# Table of density and mean nearest-neighbour distance for crystals of space group Imm2

This table contains 13 crystals of space group Imm2. Their density and mean nearest-neighbour distance were not taken from experiment but calculated with PBEsol in the unnamed code. No calculation is required for the mean atomic mass, which is fixed by the formula.

\begin{tabular}{lrrr}
\hline
crystal & mean atomic mass (u) & density (g/cm³) & mean nearest-neighbour distance (Å) \\
\hline
Ni4BiAs3 & 83.6 & 9.24 & 2.42 \\
HgSnPb2Te4 & 155.5 & 8.27 & 3.11 \\
ZrNb2V2N5 & 44.9 & 7.43 & 2.09 \\
Al2W2SO7 & 47.1 & 7.06 & 1.88 \\
ZnHgSnTe3 & 127.9 & 6.06 & 2.78 \\
Ge5Sn & 80.3 & 5.41 & 2.48 \\
Sc2GeTe2Se2 & 82.2 & 5.39 & 2.69 \\
YScGa2SbN5 & 46.5 & 5.36 & 2.08 \\
Si2Ge4Sn3C & 71.5 & 5.32 & 2.29 \\
Al2In3Sb5 & 100.7 & 5.18 & 2.71 \\
AlIn2As3 & 80.2 & 5.08 & 2.51 \\
Al2GaAs3 & 58.1 & 4.23 & 2.45 \\
K4ZrCO6 & 29.6 & 2.81 & 1.94 \\
\hline
\end{tabular}

A tendency is seen for the mean nearest-neighbour distance to be larger where the mean atomic mass is higher. Against this tendency, the mean nearest-neighbour distance of Ni4BiAs3 (2.42 Å) is smaller than that of AlIn2As3 (2.51 Å), even though the mean atomic mass of Ni4BiAs3 (83.6 u) is higher than that of AlIn2As3 (80.2 u).